This table shows the surface energy and ionisation energy of 13 films that contain lithium. None of the values is measured: all were calculated in Quantum ESPRESSO with PBEsol.

```
crystal	crystal structure	film	surface energy (J/m²)	ionisation energy (eV)
LiAlF4(110)	P-43m	11.7 Å	0.290	9.73
LiNbO3(11-20)	R-3	5.2 Å	0.586	7.15
Li2TiO3(010)	C2/c	8.6 Å	2.085	6.46
LiNbS3(11-20)	R-3	12.3 Å	0.373	6.27
LiBeBO3(010)	P-1	11.9 Å	1.349	6.10
RbLiF2(001)	C2/c	3.9 Å	0.400	6.09
LiCuO2(100)	C2/m	7.5 Å	0.249	5.97
LiGaS2(11-20)	P3m1	11.4 Å	0.269	5.87
Li2S(111)	antifluorite	9.9 Å	0.385	4.66
LiAgTe(110)	half-Heusler	9.2 Å	0.301	4.35
Li2O(311)	antifluorite	5.5 Å	1.467	3.66
Li4WO4(101)	I4/m	5.8 Å	0.548	3.63
BaLiBi(11-20)	P-6m2	9.7 Å	0.627	2.80
```

For these crystals the surface energy does not follow the ionisation energy in any clear way.